## Properties of crystals of four elements: net spin moments per atom

Listed here are net spin moments per atom for 10 crystals of four elements. The values were obtained from calculations with PBE in CP2K. The mean atomic mass was obtained from the formula, not from the calculations.

```
crystal               mean atomic mass (u)  net moment per atom (μB)
ZrVPb2S6 (P-3m1)                      74.9                      0.09
LiNiP3O9 (R3)                         21.6                      0.14
NiCu3Pt2Ir3 (P31m)                   135.1                      0.20
K2MoBr3Cl3 (R3m)                      57.8                      0.22
NbCoMo2O10 (P4mm)                     36.0                      0.29
LaSc2FeO6 (R32)                       38.1                      0.50
SrCoSO (Cmcm)                         48.7                      0.74
SrFeSO (Pmmm)                         47.9                      0.82
Mn2Bi2Se2O3 (I4/mmm)                  81.5                      1.02
Mn3CuAu2Sn2 (Amm2)                   107.5                      1.33
```

The net spin moment per atom ranges from 0.09 μB for ZrVPb2S6 to 1.33 μB for Mn3CuAu2Sn2. No consistent tendency links the mean atomic mass to the net spin moment per atom among the listed crystals. Calculations of this kind do not establish that every one of these crystals can be made. Some of them exist only on paper.